Listed below are 9 crystals that contain oxygen together with their density of states near the Fermi level, degree of spin polarisation near the Fermi level and maximum atomic spin moment, as obtained from calculations with PBEsol in GPAW 26.7.0.

| crystal | DOS within 0.2 eV of the Fermi level (states/eV per atom) | degree of spin polarisation (%) | max. spin moment of an atom (μB) |
|---|---|---|---|
| TiZnAg2O4 (P-3m1) | 0.7 | 27.4 | 0.4 |
| LaVO3 (Imma) | 0.6 | 95.3 | 1.7 |
| CuSnO2 (Imma) | 0.5 | 12.2 | 0.2 |
| YTiO3 (R-3c) | 0.4 | 67.1 | 0.6 |
| BaVSO2 (Pmm2) | 0.4 | 74.9 | 0.7 |
| HfRuSn2O6 (P4/mmm) | 0.4 | 6.6 | 0.7 |
| NbRuPb2O6 (I4/m) | 0.3 | 70.4 | 0.7 |
| BaYFeCuO5 (P4mm) | 0.2 | 10.0 | 3.4 |
| MnCdO2 (P3m1) | 0.1 | 65.8 | 4.2 |

Of all crystals listed, MnCdO2 shows the largest maximum atomic spin moment (4.2 μB). At the other end of the range stands CuSnO2, with 0.2 μB. The maximum atomic spin moment and the density of states near the Fermi level show a broad tendency to run in opposite directions. Crystals with a larger maximum atomic spin moment mostly have a lower density of states near the Fermi level. A counterexample is provided by LaVO3 and YTiO3. The former has the larger maximum atomic spin moment, 1.7 μB as opposed to 0.6 μB, but the higher density of states near the Fermi level, 0.6 states/eV per atom as opposed to 0.4 states/eV per atom.